# Ionisation energy, surface energy, electron affinity and minimum direct gap across a set of films that contain gallium

For 17 films that contain gallium, we collect here the ionisation energy, surface energy, electron affinity and minimum direct gap as calculated with PBEsol using Quantum ESPRESSO 7.5.

| crystal | crystal structure | film | ionisation energy (eV) | surface energy (J/m²) | electron affinity (eV) | minimum direct gap (eV) |
|---|---|---|---|---|---|---|
| Ga4CdSb4S(11-20) | R3m | 8.6 Å | 4.782 | 0.50 | 3.95 | 1.08 |
| GaAs(10-10) | wurtzite | 10.4 Å | 4.915 | 0.58 | 3.97 | 0.95 |
| AlGa2InS6(010) | Cm | 3.7 Å | 5.685 | 0.43 | 4.26 | 1.42 |
| GaInSbP(11-20) | R3m | 8.5 Å | 4.887 | 0.58 | 3.96 | 1.05 |
| Ga5SbAs2P2(100) | I-4m2 | 4.0 Å | 4.639 | 0.57 | 3.89 | 0.75 |
| Ga3InSbAs3(010) | Cm | 10.4 Å | 4.836 | 0.55 | 4.21 | 0.69 |
| AlGaSbP(11-20) | P3m1 | 16.4 Å | 4.583 | 0.43 | 4.20 | 0.38 |
| GaP(10-10) | wurtzite | 6.6 Å | 5.312 | 0.74 | 3.90 | 1.54 |
| Al2Ga3Sb5(11-20) | R3m | 4.3 Å | 4.958 | 0.49 | 3.84 | 1.30 |
| GaF3(10-10) | R-3c | 4.3 Å | 9.935 | 0.43 | 5.63 | 4.31 |
| AlGa2P3(100) | I-4m2 | 7.7 Å | 5.505 | 0.91 | 4.33 | 1.71 |
| Ga3In2SbAs4(100) | I-4m2 | 4.2 Å | 4.552 | 0.47 | 3.96 | 0.59 |
| GaInAsN(11-20) | P3m1 | 3.8 Å | 5.359 | 0.50 | 3.59 | 1.83 |
| GaTlAsP(11-20) | P3m1 | 4.1 Å | 5.440 | 0.34 | 3.83 | 1.67 |
| SrLaGaO4(100) | I4mm | 5.8 Å | 4.305 | 1.23 | 2.06 | 2.30 |
| AlGaCu2O4(11-20) | P-3m1 | 7.3 Å | 4.709 | 1.26 | 3.76 | 0.95 |
| Al2GaInN4(11-20) | P3m1 | 4.8 Å | 5.362 | 1.86 | 4.29 | 1.07 |

Among these crystals, Al2GaInN4(11-20) has the highest surface energy at 1.86 J/m², while GaTlAsP(11-20) has the lowest at 0.34 J/m². No obvious connection between the ionisation energy and the surface energy emerges from these values. Although Ga5SbAs2P2(100) and AlGaCu2O4(11-20) are almost identical in ionisation energy (4.639 eV versus 4.709 eV), they differ noticeably in surface energy (0.57 J/m² versus 1.26 J/m²).